### Table of Fermi velocity and lattice parameter a for crystals with the Heusler structure

The 7 crystals with the Heusler structure in the table come with their Fermi velocity and lattice parameter a. These are PW91 results from VASP.

```
crystal  mean Fermi velocity (×10⁵ m/s)  a (Å)
VCo2Si                              1.8  5.672
VOs2Si                              2.7  5.993
VCo2Sn                              1.5  6.022
LiGa2Ru                             7.0  6.073
LiGa2Ir                             7.6  6.105
LiGa2Pt                            10.7  6.191
ZrAlCu2                             7.0  6.255
```

- The lattice parameter a tends to follow the Fermi velocity. Higher values of one mostly come with higher values of the other.
- The tendency does not hold for LiGa2Ir compared with ZrAlCu2. LiGa2Ir has the higher Fermi velocity, 7.6 ×10⁵ m/s against 7.0 ×10⁵ m/s. Its lattice parameter a of 6.105 Å is still smaller than the 6.255 Å of ZrAlCu2.
- Among the entries, 3 contain vanadium. Their lattice parameter a averages 5.896 Å, while the other crystals average 6.156 Å.
- The lattice parameter a ranges from 5.672 Å for VCo2Si to 6.255 Å for ZrAlCu2.